## Computed effective electron mass and band gap for crystals of space group P3m1

We calculated the effective electron mass and band gap of 7 crystals of space group P3m1 with LDA, using VASP, and list them in the following table. Lattice parameters and atomic positions were fixed at the values from an r2SCAN relaxation. The mean atomic mass was obtained from the formula of each crystal, not calculated.

| crystal | electron mass (mₑ) | band gap (eV) | mean atomic mass (u) |
|---|---|---|---|
| MgCd7Se8 | 0.057 | 0.50 | 90.18 |
| InAlN2 | 0.128 | 0.35 | 42.45 |
| GaAlN2 | 0.268 | 2.62 | 31.18 |
| Pb2SeS | 0.337 | 1.12 | 131.36 |
| La2Y2Al2O9 | 0.668 | 1.90 | 43.57 |
| ScAl5N6 | 0.972 | 2.91 | 21.99 |
| La2Y2Sc2O9 | 1.557 | 2.72 | 45.97 |

Values of band gap range from 0.35 eV for InAlN2 to 2.91 eV for ScAl5N6. A larger band gap mostly goes with a larger effective electron mass, though not in every case. The trend does not hold for MgCd7Se8 and InAlN2, among others: MgCd7Se8 has the larger band gap of the two (0.50 eV against 0.35 eV) but a smaller effective electron mass (0.057 mₑ against 0.128 mₑ).